**Calculated density of states near the Fermi level, maximum atomic spin moment and degree of spin polarisation near the Fermi level of crystals of space group R3m**

The density of states near the Fermi level, maximum atomic spin moment and degree of spin polarisation near the Fermi level given below for 8 crystals of space group R3m were obtained from r2SCAN calculations performed with the unnamed code. Prior to these calculations, the geometries were optimised with PBEsol.

```
crystal	DOS within 0.2 eV of the Fermi level (states/eV per atom)	max. spin moment of an atom (μB)	degree of spin polarisation (%)
Ti2Al3Co3	0.85	2.148	42.29
CoNi2Cu2	0.80	1.968	60.12
NiCu3Pt	0.63	0.764	50.55
MnFeNiPt	0.56	3.557	42.07
TiCrCN	0.40	2.051	48.60
Ti2Cr2MoN5	0.38	2.393	4.03
CrMo2Si2N5	0.34	2.262	5.41
HfTi2Cr2N5	0.24	2.281	22.06
```

CoNi2Cu2 shows the highest degree of spin polarisation near the Fermi level of all entries, 60.12 %. At the other end of the range lies Ti2Cr2MoN5, with 4.03 %. As a rule, though not in every case, the maximum atomic spin moment is smaller for crystals whose degree of spin polarisation near the Fermi level is higher. A comparison of MnFeNiPt and CrMo2Si2N5 runs against this tendency. MnFeNiPt has the higher degree of spin polarisation near the Fermi level of the two (42.07 % against 5.41 %), while its maximum atomic spin moment (3.557 μB) is larger than that of CrMo2Si2N5 (2.262 μB). The 4 crystals that contain chromium have a mean degree of spin polarisation near the Fermi level of 20.02 %, compared with 48.76 % for the remainder. With a degree of spin polarisation near the Fermi level of 42.29 % for Ti2Al3Co3 and 42.07 % for MnFeNiPt, the two crystals are almost equal in this respect, but the maximum atomic spin moment is 2.148 μB for Ti2Al3Co3 and 3.557 μB for MnFeNiPt.

Calculations of this kind do not show whether all of these crystals can be made, and some of them exist only on paper.